The table below lists the outward shift of the neighbours and maximum shift of a host atom of 13 oxygen vacancies in crystals that contain oxygen, all calculated with SevenNet-l3i5 in SevenNet 0.13.0.

```
crystal    crystal structure                                                     defect  mean outward shift of neighbours (Å)  max. shift of a host atom (Å)
SrGe2PbO6             P4/mmm                  O vacancy (site 1 of 2), cell of 29 atoms                                 −0.05                           0.43
Si3GeO8                 Cmmm                  O vacancy (site 1 of 3), cell of 23 atoms                                 −0.17                           0.70
HfTiGe2O8               Immm  O vacancy (next to 1 Ge, 1 Hf and 1 Ti), cell of 35 atoms                                 −0.09                           0.62
WSiGe2O8                Cmm2                  O vacancy (site 2 of 4), cell of 23 atoms                                 −0.07                           0.28
Cr2CoO4               spinel                                O vacancy, cell of 27 atoms                                  0.05                           0.07
LaYO3                   P3m1                  O vacancy (4-fold site), cell of 29 atoms                                 −0.01                           0.08
La3YO6                  P3m1                  O vacancy (site 4 of 6), cell of 29 atoms                                  0.05                           0.24
NaLiAl2O4               C2/m                  O vacancy (6-fold site), cell of 31 atoms                                 −0.02                           0.13
AlInO3                   R32                  O vacancy (4-fold site), cell of 39 atoms                                 −0.09                           0.40
LaYAl2O6                 R32                  O vacancy (6-fold site), cell of 39 atoms                                 −0.12                           0.25
SiO2                  P3_121                                O vacancy, cell of 26 atoms                                 −0.33                           0.68
IrRu2WO8                Cmmm         O vacancy (next to 2 Ru and 1 W), cell of 23 atoms                                 −0.03                           0.10
B3BiO6                    C2                  O vacancy (site 1 of 3), cell of 29 atoms                                 −0.30                           0.37
```

The maximum shift of a host atom mostly runs against the outward shift of the neighbours: when the outward shift of the neighbours is larger, the maximum shift of a host atom is usually smaller. The trend does not hold for the O vacancy in SrGe2PbO6 and the O vacancy in LaYAl2O6. The O vacancy in SrGe2PbO6 has a larger outward shift of the neighbours than the O vacancy in LaYAl2O6 (−0.05 Å and −0.12 Å). Its maximum shift of a host atom of 0.43 Å is still larger than the 0.25 Å of the O vacancy in LaYAl2O6. A further case is the O vacancy in HfTiGe2O8 compared with the O vacancy in B3BiO6. Here the O vacancy in HfTiGe2O8 has the larger outward shift of the neighbours, −0.09 Å against −0.30 Å, and still its maximum shift of a host atom (0.62 Å) is larger than that of the O vacancy in B3BiO6 (0.37 Å). Averaged over the 3 crystals that contain silicon, the outward shift of the neighbours is −0.19 Å. For the remaining crystals it is −0.06 Å.